## Crystals of space group P-3m1: band gaps

Here you will find calculated values of the band gaps for 11 crystals of space group P-3m1. The calculations were done with LDA in Quantum ESPRESSO. The geometries were not relaxed with the method used for the values here, but with r2SCAN+D3(BJ). Unlike the other columns, the mean atomic mass was not calculated but taken from the formula of each crystal.

```
crystal   band gap (eV)  mean atomic mass (u)
ZrMo2O8           3.116                    37
SiH               1.869                    15
CdH2O2            1.540                    29
ZrHfS4            0.757                    66
WTeSe             0.572                   130
Sn2Se3S           0.538                    84
Mo2TeSe3          0.228                    93
HfSeS             0.227                    97
GeSn3Se8          0.176                    88
ZrSnTe4           0.000                   120
VSn3Se8           0.000                    87
```

As a general tendency, the band gap is smaller where the mean atomic mass is higher. Compare WTeSe with VSn3Se8. Although WTeSe has the higher mean atomic mass (130 u, against 87 u for VSn3Se8), its band gap of 0.572 eV is larger than the 0.000 eV of VSn3Se8. If the table is split into the 6 crystals that contain selenium and the rest, the mean band gap is 0.290 eV for the first group and 1.456 eV for the second.